For each of 7 films with (10-10) faces, the table lists the electron affinity, ionisation energy and band gap. These are computed values, obtained with r2SCAN+rVV10 as implemented in VASP. Structural relaxation was done beforehand, with r2SCAN.

```
crystal	crystal structure	film	electron affinity (eV)	ionisation energy (eV)	band gap (eV)
ScAl2GaO6(10-10)	P-3m1	10.9 Å	3.300	6.264	2.96
HgSe(10-10)	P3_121	9.8 Å	4.597	6.087	1.49
Mg4PBr5(10-10)	P-62m	20.4 Å	2.990	5.677	2.69
CdTe(10-10)	wurtzite	4.0 Å	3.444	5.568	2.12
InAs(10-10)	wurtzite	7.4 Å	4.063	5.160	1.10
GaSb(10-10)	wurtzite	15.2 Å	4.032	4.641	0.61
SiGe(10-10)	P6_3mc	13.6 Å, H-capped	3.673	4.468	0.79
```

No crystal in the table exceeds the ionisation energy of ScAl2GaO6(10-10), which is 6.264 eV, and none falls below that of SiGe(10-10), which is 4.468 eV. As a rule, the ionisation energy is higher where the band gap is larger, though the rule is not strict. The tendency does not hold for Mg4PBr5(10-10) and HgSe(10-10). With 2.69 eV against 1.49 eV, Mg4PBr5(10-10) has the larger band gap, but with 5.677 eV against 6.087 eV, its ionisation energy is lower.